**Computed maximum atomic spin moment and degree of spin polarisation near the Fermi level of crystals that contain selenium**

We calculated the maximum atomic spin moment and degree of spin polarisation near the Fermi level of 8 crystals that contain selenium with PBEsol in GPAW 26.7.0, and the table collects the results. The formula alone fixes the mean atomic mass, so this column is not a calculated result. Calculations of this kind do not show whether all of these crystals can be made. Some of them exist only on paper.

```
crystal     structure  max. spin moment of an atom (μB)  degree of spin polarisation (%)  mean atomic mass (u)
Co3Sn2SeS         R3m                               0.3                            37.34                    75
Ba2SrRuSe6        R-3                               1.1                            12.14                    94
VPt2Te2Se4       C2/m                               1.5                            61.15                   112
Ti2FeTe3Se         Cm                               1.8                            20.46                    88
MnMoSeS          P3m1                               1.9                             9.76                    65
VSe         rock salt                               2.3                            83.10                    65
Cr2AlCuSe6         R3                               2.5                            52.47                    67
MnHSe2           Cmcm                               3.0                            35.48                    53
```

The largest maximum atomic spin moment belongs to MnHSe2, at 3.0 μB. The smallest belongs to Co3Sn2SeS, at 0.3 μB. Crystals with a larger maximum atomic spin moment mostly have a lower mean atomic mass. The tendency does not hold for VPt2Te2Se4 and Co3Sn2SeS. Although VPt2Te2Se4 has the larger maximum atomic spin moment, 1.5 μB compared with 0.3 μB, its mean atomic mass of 112 u is higher than the 75 u of Co3Sn2SeS.